For 11 crystals that contain nickel, the maximum atomic spin moment, volume per atom, band gap on the k-point mesh and formation energy were obtained from PBE+U calculations in VASP and are collected in the following table. Gaps under 0.1 eV are given as zero.

| crystal | max. spin moment of an atom (μB) | volume per atom (Å³) | gap on the k-point mesh (eV) | formation energy (eV/atom) |
|---|---|---|---|---|
| Gd4Al16Ni3 (P4/mmm) | 6.92 | 17.92 | 0.0 | -0.46 |
| ZnCrNiO4 (Imma) | 2.74 | 10.61 | 0.0 | -1.76 |
| V2NiPtO6 (Pbam) | 1.78 | 10.99 | 0.0 | -1.84 |
| TlNiPO4 (C2/c) | 1.79 | 15.19 | 3.7 | -2.02 |
| V2ZnNiO7 (C2) | 1.79 | 13.96 | 2.6 | -2.07 |
| Li3NbNi2O6 (C2/m) | 1.77 | 9.35 | 3.3 | -2.21 |
| RbNiRhF6 (Imma) | 1.83 | 15.69 | 1.2 | -2.35 |
| V3NiP4O16 (Pm) | 1.90 | 11.85 | 0.8 | -2.54 |
| SrNiAgF6 (P-31c) | 1.83 | 15.63 | 0.0 | -2.63 |
| SrNiCuF6 (P-31c) | 1.84 | 14.45 | 0.0 | -2.78 |
| LiVNiF6 (P4_2nm) | 1.89 | 11.38 | 2.6 | -2.95 |

When the formation energy is compared with the band gap on the k-point mesh, no clear pattern emerges. Among the crystals considered, Gd4Al16Ni3 has the highest formation energy, at -0.46 eV/atom, while the lowest formation energy, -2.95 eV/atom, is obtained for LiVNiF6.